## Values of mean nearest-neighbour distance and surface energy for films with (10-10) faces

Calculated mean nearest-neighbour distance and surface energy are given here for 16 films with (10-10) faces. The method is PET-OMAD-S, and the program is UPET.

| crystal | crystal structure | film | mean nearest-neighbour distance (Å) | surface energy (J/m²) |
|---|---|---|---|---|
| MoSiC2(10-10) | P6_3mc | 13.4 Å | 1.892 | 1.72 |
| YTaC2(10-10) | R-3m | 3.8 Å | 1.953 | 2.76 |
| ZrTiN2(10-10) | R-3m | 5.4 Å | 1.988 | 2.92 |
| RhB(10-10) | NiAs type | 11.6 Å | 2.062 | 2.68 |
| Hf3CN2(10-10) | P6_322 | 4.7 Å | 2.094 | 2.98 |
| TaMo3N4(10-10) | P-3m1 | 9.9 Å | 2.119 | 1.90 |
| ScInN2(10-10) | R-3m | 3.8 Å | 2.128 | 1.72 |
| TaMoN2(10-10) | P-3m1 | 10.0 Å | 2.131 | 1.94 |
| CuCl(10-10) | wurtzite | 12.9 Å | 2.243 | −0.10 |
| Pt2Ge(10-10) | P-62m | 17.6 Å | 2.484 | 1.52 |
| InP(10-10) | wurtzite | 14.2 Å | 2.517 | 0.61 |
| Al3Cu(10-10) | P-3m1 | 9.6 Å | 2.539 | 0.77 |
| CuSn(10-10) | NiAs type | 14.3 Å | 2.557 | 0.88 |
| ZnPtSn2(10-10) | P-3m1 | 15.2 Å | 2.628 | 0.83 |
| MgAg(10-10) | R-3m | 5.2 Å | 2.711 | 0.86 |
| K(10-10) | P6_3/mmc | 12.2 Å | 4.607 | 0.07 |

In most pairs of crystals, the one with the larger mean nearest-neighbour distance has the lower surface energy. One exception is MgAg(10-10). Its mean nearest-neighbour distance of 2.711 Å exceeds the 2.243 Å of CuCl(10-10). Its surface energy, 0.86 J/m², is nevertheless higher than the −0.10 J/m² of CuCl(10-10).